Table of sheets that contain tellurium with their computed layer spacing, mean nearest-neighbour distance and energy above the bulk

The table below lists 13 sheets that contain tellurium with their layer spacing, mean nearest-neighbour distance and energy above the bulk. All of these values come from rev-vdW-DF2 calculations run in Quantum ESPRESSO.

```
crystal          form  layer spacing (Å)  mean nearest-neighbour distance (Å)  energy above the bulk (J/m²)
In2TeSe      3 layers             8.5922                                2.764                           0.3
Ge2Bi3SbTe8  2 layers            13.8301                                3.012                           0.3
ZrHfTe2Se2   2 layers             6.5544                                2.749                           0.3
HfTeSe       3 layers             6.5038                                2.741                           0.3
CdSiTe2Se    2 layers            10.2726                                2.782                           0.3
InSnBiTe4    2 layers            13.7883                                3.055                           0.3
Mo3TeSe5     2 layers             6.6692                                2.556                           0.4
HfTe2        2 layers             6.7153                                2.882                           0.4
WTeS         3 layers             6.6861                                2.537                           0.4
SnPbTeSe2    2 layers            10.0026                                2.855                           0.4
TiTe2        3 layers             6.6062                                2.769                           0.4
Ta2Te        2 layers            10.9519                                2.882                           0.5
PdPtTeS      2 layers             6.2873                                2.485                           0.7
```

As a rough pattern, crystals with a larger layer spacing also tend to have a larger mean nearest-neighbour distance, though not every pair follows it. WTeS and ZrHfTe2Se2 go against the trend. WTeS has the larger layer spacing of the two (6.6861 Å versus 6.5544 Å), but its mean nearest-neighbour distance of 2.537 Å is smaller than the 2.749 Å we get for ZrHfTe2Se2.

The same thing happens with CdSiTe2Se and HfTe2. CdSiTe2Se has a larger layer spacing than HfTe2 (10.2726 Å versus 6.7153 Å), and still its mean nearest-neighbour distance is smaller, 2.782 Å compared with 2.882 Å. If you scan the mean nearest-neighbour distance column, the top value belongs to InSnBiTe4 with 3.055 Å and the bottom value to PdPtTeS with 2.485 Å.